Crystals that contain phosphorus compared by density and mean nearest-neighbour distance

For 15 crystals that contain phosphorus, we calculated the density and mean nearest-neighbour distance with PET-MAD-S 1.6, using UPET 0.3.1, and collect the results here. The mean atomic mass is not a calculated result but follows from the formula.

| crystal | mean atomic mass (u) | density (g/cm³) | mean nearest-neighbour distance (Å) |
|---|---|---|---|
| LiPN2 (I-42d) | 16 | 3.0 | 1.75 |
| Al5SbAs2P2 (P1) | 47 | 3.4 | 2.43 |
| Al2GaAsP2 (P3m1) | 43 | 3.4 | 2.38 |
| AlGa2SbP2 (Imm2) | 58 | 4.2 | 2.43 |
| AlIn2AsP2 (P3m1) | 66 | 4.4 | 2.48 |
| Sc2PBr (P4/mmm) | 50 | 4.5 | 2.89 |
| Ga2PN (P-4m2) | 46 | 5.0 | 2.10 |
| WPO5 (Pnma) | 42 | 5.0 | 1.62 |
| Ga2In4As3P3 (Cm) | 76 | 5.0 | 2.50 |
| Ga5Sb2As2P (R3m) | 77 | 5.2 | 2.47 |
| NbP (P6_3/mmc) | 62 | 5.3 | 2.46 |
| Cu2PF (P-4m2) | 44 | 5.3 | 2.17 |
| Ga6In2BiAs6P (Imm2) | 84 | 5.6 | 2.48 |
| AgPN2 (I-42d) | 42 | 6.3 | 1.83 |
| Sr2Pd4SbAs2P (P4mm) | 90 | 7.4 | 2.68 |

- Of all entries, Sc2PBr has the largest mean nearest-neighbour distance, at 2.89 Å, and WPO5 the smallest, at 1.62 Å.
- As the mean atomic mass rises, the mean nearest-neighbour distance mostly rises too, though not in every case.
- Ga5Sb2As2P runs against this trend: its mean atomic mass is higher than that of Sc2PBr (77 u against 50 u), yet its mean nearest-neighbour distance, at 2.47 Å, is smaller than the 2.89 Å of Sc2PBr.